For 9 crystals of space group P4/mmm, the elastic constant C12 and transverse speed of sound were calculated with PET-OMat-S in UPET and are given below.

```json
[
  {"crystal": "CsHg4As3", "C12 (GPa)": 20.1, "transverse speed of sound (km/s)": 0.9},
  {"crystal": "Al7Cu2Ru5", "C12 (GPa)": 128.0, "transverse speed of sound (km/s)": 3.6},
  {"crystal": "In2NiSn", "C12 (GPa)": 47.8, "transverse speed of sound (km/s)": 1.0},
  {"crystal": "Fe5Co3Pd2", "C12 (GPa)": 114.3, "transverse speed of sound (km/s)": 2.8},
  {"crystal": "CoCuW2", "C12 (GPa)": 103.8, "transverse speed of sound (km/s)": 2.3},
  {"crystal": "Mg2CoAg", "C12 (GPa)": 59.1, "transverse speed of sound (km/s)": 2.5},
  {"crystal": "AlCo6Mo", "C12 (GPa)": 149.8, "transverse speed of sound (km/s)": 3.3},
  {"crystal": "Co2IrRu", "C12 (GPa)": 135.6, "transverse speed of sound (km/s)": 3.2},
  {"crystal": "AlCu2Mo3", "C12 (GPa)": 122.8, "transverse speed of sound (km/s)": 2.3}
]
```

A higher elastic constant C12 mostly goes with a higher transverse speed of sound. AlCu2Mo3 has a higher elastic constant C12 than Mg2CoAg, 122.8 GPa against 59.1 GPa, but a lower transverse speed of sound, 2.3 km/s against 2.5 km/s. This runs against the trend.